# Crystals of space group Imm2: density, band gap and volume per atom

The table lists 13 crystals of space group Imm2. For each one it gives the density, band gap and volume per atom. All values were calculated with r2SCAN+D3(BJ)-ATM in the unnamed code.

```
crystal      density (g/cm³)  band gap (eV)  volume per atom (Å³)
Na5LiC6                 1.64            3.7                  16.4
MgZn4S5                 3.72            3.0                  19.9
Mg2Zn2CdSe5             4.57            2.0                  25.0
Ga3AsP2                 4.60            1.7                  20.8
AlGa2As3                4.80            1.6                  22.5
Ga3As2P                 4.99            1.5                  21.6
Al5SbAs4                3.88            1.2                  23.8
Zr3Ge3N8                5.89            1.2                  12.2
Ga5SbAs4                5.42            0.6                  23.6
In3Sb2As                5.65            0.0                  32.5
TiV2RuO8                5.21            0.0                  10.1
HfTiV2O8                5.93            0.0                  10.6
Nb2AsP                  7.30            0.0                  16.6
```

Crystals with a larger band gap tend to have a lower density. The trend is not strict. For Zr3Ge3N8 the band gap is 1.2 eV, for TiV2RuO8 it is 0.0 eV. So Zr3Ge3N8 has the larger band gap. But the density of Zr3Ge3N8 (5.89 g/cm³) is higher than that of TiV2RuO8 (5.21 g/cm³). Compare AlGa2As3 with Al5SbAs4 as well. The band gap is 1.6 eV for AlGa2As3 and 1.2 eV for Al5SbAs4. So AlGa2As3 has the larger band gap. But the density of AlGa2As3 (4.80 g/cm³) is higher than that of Al5SbAs4 (3.88 g/cm³). This is a further exception.